# Crystals that contain fluorine: calculated density, minimum direct gap and effective electron mass

Below are 11 crystals that contain fluorine. Their density, minimum direct gap and effective electron mass come from r2SCAN calculations carried out in the unnamed plane-wave code.

| crystal | structure | density (g/cm³) | minimum direct gap (eV) | electron mass (mₑ) |
|---|---|---|---|---|
| La2BiClF2 | P4mm | 6.81 | 0.47 | 0.27 |
| La2SbClF2 | P4mm | 5.89 | 0.49 | 0.25 |
| InBiF4 | Cmmm | 5.16 | 2.03 | 0.70 |
| CsPbF3 | cubic perovskite | 5.84 | 3.18 | 0.44 |
| KSrCO3F | P-6m2 | 3.04 | 4.72 | 0.61 |
| BaZnF4 | Cmc2_1 | 5.21 | 5.44 | 0.53 |
| YInF6 | P4/mmm | 3.44 | 5.84 | 0.59 |
| BaScBO3F2 | P-62c | 4.46 | 5.86 | 2.04 |
| CsAsF6 | R-3 | 3.93 | 6.80 | 0.87 |
| Cs2SiF6 | Fm-3m | 3.86 | 8.09 | 0.52 |
| KMgF3 | cubic perovskite | 3.17 | 8.61 | 0.52 |

The density and the minimum direct gap tend to move in opposite directions: a higher density usually means a smaller minimum direct gap. CsAsF6 and KSrCO3F go against this tendency: CsAsF6 has the higher density (3.93 g/cm³ against 3.04 g/cm³), yet its minimum direct gap, 6.80 eV, is larger than that of KSrCO3F, 4.72 eV. Of all entries, La2BiClF2 has the highest density (6.81 g/cm³) and KSrCO3F has the lowest (3.04 g/cm³). The density hardly separates InBiF4 from BaZnF4 (5.16 g/cm³ and 5.21 g/cm³), while the minimum direct gap does: 2.03 eV for InBiF4, 5.44 eV for BaZnF4.